Listed below are 12 crystals that contain arsenic together with their maximum zone-centre phonon frequency without LO shift, mean nearest-neighbour distance, density and minimum optical phonon frequency. Each value is the result of a PBE+D4 calculation performed in CP2K 2026.2.

```
crystal             max. phonon at Γ, no LO shift (cm⁻¹)  mean nearest-neighbour distance (Å)  density (g/cm³)  min. optical phonon at Γ (cm⁻¹)
AlBAsN (P-6m2)                                     957.5                                1.876             3.54                          −123.27
GaBAsN (P-6m2)                                     915.9                                1.901             4.53                          −133.49
GaBAsN (P3m1)                                      870.1                                1.804             5.49                           141.33
InBAsN (P-6m2)                                     719.4                                2.019             4.97                           −99.61
B2SbAs (P-4m2)                                     676.0                                2.143             5.76                           156.55
AlBSbAs (P3m1)                                     587.8                                2.238             4.74                            69.47
GaAlAs2 (P-4m2)                                    374.3                                2.455             4.47                           −89.43
Li2AuAs (Heusler)                                  372.8                                2.667             8.13                            91.90
AlGa2SbAs2 (I-4m2)                                 361.5                                2.505             4.88                          −143.35
In2AsP (P3m1)                                      303.2                                2.587             5.11                            41.39
GaIn2As3 (I-4m2)                                   237.5                                2.569             5.42                           −78.81
In2SbAs (P-4m2)                                    199.5                                2.721             5.53                            38.69
```

A larger mean nearest-neighbour distance mostly goes together with a lower maximum zone-centre phonon frequency without LO shift in this table. Not every pair follows the trend, however. Li2AuAs has a larger mean nearest-neighbour distance than GaIn2As3, with 2.667 Å compared with 2.569 Å, but its maximum zone-centre phonon frequency without LO shift of 372.8 cm⁻¹ is higher than the 237.5 cm⁻¹ of GaIn2As3. Descending one group of the periodic table gives the series AlBAsN 1.876 Å, GaBAsN (P-6m2) 1.901 Å, InBAsN 2.019 Å. The mean nearest-neighbour distance increases steadily along it. Where the table lists a negative phonon frequency, the value should be read as imaginary. Such a frequency shows that the structure, in its present form, is not stable. These results do not demonstrate that all of the crystals can be made, and some exist only as hypothetical structures.